Project table of indium-doped crystals that contain oxygen with substitution energy, change in volume per atom, distance to the site's neighbours and maximum gap near the Fermi level

What follows are 11 indium-doped crystals that contain oxygen with their substitution energy, change in volume per atom, distance to the site's neighbours and maximum gap near the Fermi level. Every value comes from our own PBEsol calculations in VASP.

| crystal | crystal structure | defect | substitution energy (eV) | change in volume (%) | mean distance to neighbours (Å) | max. gap near the Fermi level (eV) |
|---|---|---|---|---|---|---|
| HfTiO4 | Pmc2_1 | In-doped, cell of 24 atoms | 6.9 | 4.962 | 2.0950 | 3.300 |
| HfSi2SnO8 | I-4m2 | In-doped, cell of 36 atoms | 7.7 | 3.977 | 1.9634 | 2.437 |
| Zn2Al3GaO8 | R-3m | In-doped, cell of 28 atoms | 2.3 | 3.907 | 2.0852 | 2.767 |
| Cd2GeSnO6 | R3 | In-doped, cell of 40 atoms | 2.3 | 3.852 | 2.1223 | 0.848 |
| AlGa3O6 | R3 | In-doped, cell of 40 atoms | 4.4 | 2.933 | 2.1268 | 2.894 |
| MgZnO2 | P3m1 | In-doped, cell of 32 atoms | 1.1 | 2.821 | 2.0989 | 1.133 |
| MgZn3O4 | P3m1 | In-doped, cell of 32 atoms | 0.8 | 2.603 | 2.0977 | 0.763 |
| Mg2Pt3O8 | R-3m | In-doped, cell of 26 atoms | 3.1 | 2.333 | 2.2356 | 1.602 |
| TiO2 | P4_2/mnm | In-doped, +1.2% biaxial strain in the (001) plane, cell of 24 atoms | 6.4 | 2.091 | 2.1297 | 1.943 |
| Mg2TiGeO6 | R3 | In-doped, cell of 40 atoms | 6.9 | 1.797 | 2.1364 | 3.157 |
| LiCd5O3F5 | R3m | In-doped, cell of 28 atoms | -1.0 | -0.714 | 2.0851 | 0.348 |

Of all the entries, In-doped HfTiO4 has the largest maximum gap near the Fermi level, at 3.300 eV, and In-doped LiCd5O3F5 has the smallest, at 0.348 eV. Crystals with a higher substitution energy tend to have a larger maximum gap near the Fermi level as well, though this is a tendency and not a strict rule. For In-doped HfSi2SnO8 and In-doped AlGa3O6 the rule breaks down. The substitution energy is 7.7 eV for In-doped HfSi2SnO8 and 4.4 eV for In-doped AlGa3O6, while the maximum gap near the Fermi level is 2.437 eV for In-doped HfSi2SnO8 and 2.894 eV for In-doped AlGa3O6, so the maximum gap near the Fermi level of In-doped HfSi2SnO8 is smaller. If we take only the 3 crystals that contain titanium, the maximum gap near the Fermi level averages 2.800 eV. Over the remaining crystals it averages 1.599 eV.

Keep in mind that the defects are neutral and that their energies assume atoms are exchanged with the pure elements.